For 9 crystals of four elements we computed the minimum direct gaps at the PBE0@PBE level in GPAW 26.7.0. The results are given in the following table. For the structures, we relied on a prior relaxation with PBE. We list the mean atomic mass for reference. It is taken from the formula rather than computed.

| crystal | mean atomic mass (u) | minimum direct gap (eV) |
|---|---|---|
| Ba3ZrSn2O9 (Cmmm) | 59 | 4.44 |
| HfCd4SnO8 (P2/m) | 62 | 2.91 |
| ZrSiSnO6 (P2) | 37 | 5.99 |
| Hf2SiGeO8 (Cmm2) | 49 | 5.17 |
| Na2TaNbO6 (R-3) | 42 | 4.81 |
| AlGa2InO6 (R3) | 38 | 4.86 |
| Mg2SiSnAs4 (C2) | 62 | 2.08 |
| SrLaInO4 (I4mm) | 58 | 5.80 |
| AlGa2InO6 (Cm) | 38 | 4.55 |

Of all the crystals listed, ZrSiSnO6 has the largest minimum direct gap at 5.99 eV, while Mg2SiSnAs4 has the smallest at 2.08 eV. There is a tendency for a larger minimum direct gap to come with a lower mean atomic mass, with some exceptions.

One exception is SrLaInO4 compared with AlGa2InO6 (Cm): SrLaInO4 has the larger minimum direct gap of the two (5.80 eV against 4.55 eV), yet its mean atomic mass is higher (58 u against 38 u). The 4 crystals that contain tin have a mean minimum direct gap of 3.86 eV, compared with 5.04 eV for the others.